**Calculated formation energy and band gap for crystals that contain phosphorus**

Listed below are the formation energy and band gap of 8 crystals that contain phosphorus, as calculated with r2SCAN in VASP.

| crystal | structure | formation energy (eV/atom) | band gap (eV) |
|---|---|---|---|
| Th2SbPTe2 | P-4m2 | −1.24 | 0.000 |
| InP3 | R-3m | −0.14 | 0.000 |
| Al2GaIn5Sb5P3 | Pm | −0.26 | 0.000 |
| Lu4Sb2AsP | P2/m | −1.45 | 0.000 |
| In6PN5 | P3m1 | −0.08 | 0.000 |
| TaReWP3 | Cm | −0.53 | 0.000 |
| Al2B3P5 | R3m | −0.33 | 0.562 |
| Ga6Sb5P | Cm | −0.23 | 0.000 |

The band gap does not follow the formation energy in any clear way in this set. Among the entries, 3 crystals contain indium. Their formation energy averages −0.16 eV/atom, and that of the other crystals −0.76 eV/atom.